Effective electron mass and effective hole mass of crystals that contain germanium

We calculate the effective electron mass and effective hole mass of 10 crystals that contain germanium with rev-vdW-DF2 in VASP and collect the values in the table below. The mean atomic mass is not a result of the calculations but follows from the formula.

```
crystal     structure  mean atomic mass (u)  electron mass (mₑ)  hole mass (mₑ)
MgGeO2             Cm                 32.23                 0.8            1.81
MgCdGe2O4        P4mm                 43.25                 0.7            1.22
Mg2CdGeO4        P4mm                 37.21                 0.5            1.35
Mg2GeSnO4          Cm                 37.99                 0.5            0.67
Ge3Sn5O8           Cm                 58.71                 0.4            1.68
Ge3SnSe3S          Pm                 75.70                 0.4            0.31
Ge4TeSeS2          Pc                 70.15                 0.3            0.25
Ge2SbSe2I3       Cmcm                100.71                 0.3            1.49
Ge3SnSe4          P-1                 81.56                 0.2            0.33
GeS2         P4_2/nmc                 45.58                 0.2            1.02
```

In most pairs of crystals, the one with the higher mean atomic mass has the smaller effective electron mass. Ge3SnSe3S breaks the pattern relative to GeS2. Its mean atomic mass is higher (75.70 u against 45.58 u), and still its effective electron mass is larger (0.4 mₑ against 0.2 mₑ). The 4 crystals that contain magnesium have a mean effective electron mass of 0.6 mₑ, the others one of 0.3 mₑ.